## Lattice parameter a and density for crystals of space group R-3 that contain selenium

I calculated the lattice parameter a and density of 9 crystals of space group R-3 that contain selenium with PET-OMAD-S, using UPET 0.3.1, and put the results in the table below. The average atomic mass is fixed by the formula, so it doesn't depend on the calculations.

| crystal | mean atomic mass (u) | a (Å) | density (g/cm³) |
|---|---|---|---|
| MgTiSe3 | 62 | 6.4737 | 4.74 |
| MgGeSe3 | 67 | 6.5301 | 5.00 |
| AlInSe3 | 76 | 6.6246 | 5.52 |
| ScCu3Se3 | 68 | 6.7517 | 6.30 |
| La2ZnNiSe6 | 88 | 7.3452 | 6.68 |
| Mg6WSeO12 | 30 | 8.5093 | 4.73 |
| LiBi6Se8 | 126 | 8.8801 | 7.78 |
| LiMo6Se8 | 81 | 9.4888 | 6.86 |
| LiW6Se8 | 116 | 9.5709 | 9.67 |

Of all the entries, LiW6Se8 comes out with the largest lattice parameter a (9.5709 Å), while the smallest lattice parameter a belongs to MgTiSe3 (6.4737 Å). The lattice parameter a and the density follow each other fairly well: a larger lattice parameter a mostly means a higher density, with some exceptions. One case that doesn't fit is Mg6WSeO12 compared with AlInSe3. The lattice parameter a of Mg6WSeO12 is 8.5093 Å and that of AlInSe3 is 6.6246 Å, but the density of Mg6WSeO12 (4.73 g/cm³) is lower than the 5.52 g/cm³ of AlInSe3. With a lattice parameter a of 9.4888 Å for LiMo6Se8 and 9.5709 Å for LiW6Se8, the two are close, yet the density comes out at 6.86 g/cm³ and 9.67 g/cm³.